## Crystals of space group P4/mmm: volume per atom, density of states near the Fermi level and minimum optical phonon frequency

Calculated volume per atom, density of states near the Fermi level and minimum optical phonon frequency for 11 crystals of space group P4/mmm are given in the table. The calculations used PBE as implemented in Quantum ESPRESSO.

```
crystal   volume per atom (Å³)  DOS within 0.2 eV of the Fermi level (states/eV per atom)  min. optical phonon at Γ (cm⁻¹)
ZnPt                     14.52                                                       0.23                              150
Al2NiCu                  12.66                                                       0.24                              143
ZrHfCN                   12.36                                                       0.24                              181
ZrTiGe2                  19.18                                                       0.30                               90
MgPb                     26.47                                                       0.45                              136
Al2CoRu                  12.64                                                       0.55                              175
ScV4N5                   15.46                                                       0.60                              -61
Mn3Zn2Al                 13.43                                                       0.72                              110
TaNbRu2                  16.10                                                       0.90                              104
NiCu2Ru                  12.32                                                       1.43                              152
NiPt                     13.38                                                       1.48                              172
```

The minimum optical phonon frequency ranges from -61 cm⁻¹ for ScV4N5 to 181 cm⁻¹ for ZrHfCN. On the whole, the minimum optical phonon frequency runs against the volume per atom: where the volume per atom is larger, the minimum optical phonon frequency is usually lower. One departure from the trend: MgPb has a larger volume per atom than ScV4N5 (26.47 Å³ versus 15.46 Å³), while its minimum optical phonon frequency is higher (136 cm⁻¹ versus -61 cm⁻¹). Al2CoRu and NiCu2Ru do not follow the tendency either. For Al2CoRu the volume per atom is larger (12.64 Å³, as opposed to 12.32 Å³ for NiCu2Ru), whereas its minimum optical phonon frequency is higher, 175 cm⁻¹ compared with 152 cm⁻¹.

Any negative entry among the phonon frequencies represents an imaginary mode. Its presence means that this form of the structure is not stable.